## Crystals of space group Cm that contain sulfur: band gap and formation energy

Here are 8 crystals of space group Cm that contain sulfur with their band gap and formation energy, all calculated with PBEsol in Quantum ESPRESSO 7.5.

```
crystal      band gap (eV)  formation energy (eV/atom)
MnHgS2               0.429                     -0.3397
Ge3PbS4              0.467                     -0.3507
ZnCoS2               0.000                     -0.4591
Cs6ZnSnS6            1.945                     -1.0853
ZnHg3S4              0.000                     -0.3181
CdPbS2               0.837                     -0.5428
Al2Ga2Se3S3          0.804                     -0.7229
Sb4AsPS4             0.000                     -0.1832
```

Crystals with a higher formation energy mostly have a smaller band gap, though not without exception. MnHgS2 and ZnCoS2 go against this: MnHgS2 has the higher formation energy (-0.3397 eV/atom against -0.4591 eV/atom), yet its band gap is larger, 0.429 eV against 0.000 eV. Band gaps from PBEsol usually come out smaller than measured ones.